# Calculated substitution energy and distance to the site's neighbours of point defects in crystals that contain tantalum

This table covers 9 point defects in crystals that contain tantalum. The columns give substitution energy and distance to the site's neighbours, calculated with SevenNet-l3i5 in SevenNet.

```
crystal    crystal structure                      defect  substitution energy (eV)  mean distance to neighbours (Å)
Ta2CN                 Cmc2_1   O-doped, cell of 32 atoms                      −1.0                           2.3147
TaWMoP3                 P3m1   C-doped, cell of 24 atoms                       2.2                           2.3469
Ta6CN2                 P-31m   S-doped, cell of 27 atoms                       1.7                           2.3603
TaInS2                 P-6m2   P-doped, cell of 36 atoms                       1.1                           2.4827
TaBe2            cubic Laves  Cu-doped, cell of 24 atoms                      −0.1                           2.7414
TiTaSi4                 Amm2  Sb-doped, cell of 30 atoms                       1.2                           2.7972
TaAl4Ir5              P4/mmm  Ti-doped, cell of 40 atoms                      −0.6                           2.8338
Sr2TiTaO6             P4/mmm  Na-doped, cell of 40 atoms                       1.3                           2.8832
Ta                       bcc  Gd-doped, cell of 32 atoms                       2.0                           2.9790
```

The substitution energy is highest for C-doped TaWMoP3 (2.2 eV) and lowest for O-doped Ta2CN (−1.0 eV). Sorting by distance to the site's neighbours gives no clear order in the substitution energy. Defect energies are given for neutral defects. Atoms are exchanged with the pure elements.